Electron affinity, minimum direct gap and mean nearest-neighbour distance calculated for films with (0001) faces

This table records the calculated electron affinity, minimum direct gap and mean nearest-neighbour distance for 10 films with (0001) faces. All calculations were done with LDA in CP2K.

| crystal | crystal structure | film | electron affinity (eV) | minimum direct gap (eV) | mean nearest-neighbour distance (Å) |
|---|---|---|---|---|---|
| Y2O3(0001) | R-3c | 7.5 Å | 1.63 | 3.2 | 2.1264 |
| Al2O3(0001) | – | 13 Å, Al at the surface | 1.75 | 5.3 | 1.8082 |
| La2O3(0001) | P-3m1 | 18.1 Å | 1.93 | 3.9 | 2.4071 |
| Al5GaO9(0001) | – | 13 Å, Ga at the surface | 2.66 | 4.1 | 1.8272 |
| Al5InO9(0001) | – | 13 Å, In at the surface | 2.76 | 2.2 | 1.8353 |
| Si15Sb2N18(0001) | – | 7 Å, Sb at the surface | 4.08 | 1.4 | 1.7891 |
| Si3N4(0001) | P6_3/m | 7.3 Å | 4.25 | 1.9 | 1.6658 |
| Si15As2N18(0001) | – | 7 Å, As at the surface | 4.34 | 1.1 | 1.7842 |
| Cu3AgO2(0001) | – | 12 Å, O at the surface | 4.79 | 0.8 | 1.8680 |
| AlCoO3(0001) | R-3 | 8.6 Å | 5.25 | 1.3 | 1.7975 |

Al2O3(0001) gave the largest minimum direct gap of all the crystals listed (5.3 eV), and Cu3AgO2(0001) gave the smallest minimum direct gap (0.8 eV). On the whole, the electron affinity was smaller where the minimum direct gap was larger, although the tendency was not strict.

Against this tendency, Al5GaO9(0001) had a larger minimum direct gap than Y2O3(0001) (4.1 eV against 3.2 eV) but an electron affinity that was larger (2.66 eV against 1.63 eV). Averaged over the 7 crystals that contain oxygen, the minimum direct gap was 3.0 eV. For the other crystals, the mean was 1.5 eV.